### Computed surface energy and band gap for films that contain selenium

Below are 12 films that contain selenium with their surface energy and band gap. All values were calculated with HSE06 using the unnamed plane-wave code.

```
crystal             crystal structure    film  surface energy (J/m²)  band gap (eV)
CdSn4Se5(110)                    I4/m  13.2 Å                  0.141            0.9
Mg2ZnCdSe4(100)                 I-42m   8.9 Å                  1.089            1.2
Pb5Te3Se2(11-20)                 R-3m   8.9 Å                  0.233            1.5
Cu2GeSe2S(100)                 Cmc2_1  11.5 Å                  0.126            1.5
Ag2SnSeS2(100)                 Cmc2_1  18.3 Å                  0.122            1.6
SrAgBiSe3(010)                 P2_1/m   6.3 Å                  0.546            1.6
GaCdSbSe(11-20)                   R3m  10.8 Å                  0.397            1.7
Pb7Se2S5(100)                    C2/m   8.2 Å                  0.313            1.7
BaAgSeF(100)                   P4/nmm   6.5 Å                  0.588            1.8
HfCu2Se3(110)                    C2/m   7.5 Å                  0.442            2.1
Mg2Zn3TeSe4(11-20)                R3m   6.2 Å                  0.354            3.0
Zn4CdTe4Se(100)                  Imm2   4.3 Å                  0.215            3.1
```

At 1.089 J/m², the surface energy of Mg2ZnCdSe4(100) is the highest surface energy here. The lowest surface energy is that of Ag2SnSeS2(100), at 0.122 J/m². For this set, the surface energy and the band gap look largely unrelated. For the 3 crystals that contain sulfur, the mean surface energy comes to 0.187 J/m². The remaining crystals average 0.445 J/m².